I calculated ionisation energy, band gap and surface energy relative to the bulk and H2 for 8 films that contain germanium with PBE, using Quantum ESPRESSO. The results are collected in the table below.

```
crystal         crystal structure              film  ionisation energy (eV)  band gap (eV)  surface energy against bulk and H2 (J/m²)
Si2GeSn3(010)                Imm2   4.3 Å, H-capped                     4.5          0.603                                        0.3
GeSn(110)             zinc blende   8.8 Å, H-capped                     4.5          0.558                                        0.4
SiGe2(100)                  I-4m2   8.0 Å, H-capped                     4.6          1.235                                        0.2
SiGe(0001)                   R-3m  12.9 Å, H-capped                     4.6          0.990                                        0.2
Si2Ge(11-20)                 P3m1   7.9 Å, H-capped                     4.7          1.256                                        0.2
SiGeSn2(001)                 C2/m   7.5 Å, H-capped                     4.9          0.747                                        0.7
Si3Ge(001)                   Cmcm   3.9 Å, H-capped                     5.1          2.146                                        0.1
Si2GeSn(11-20)               P3m1   4.1 Å, H-capped                     5.5          2.716                                        0.2
```

On the whole, a larger band gap goes with a higher ionisation energy in this table. This does not hold for SiGe2(100) and SiGeSn2(001). Although SiGe2(100) has the larger band gap (1.235 eV against 0.747 eV), its ionisation energy of 4.6 eV is lower than that of SiGeSn2(001), 4.9 eV.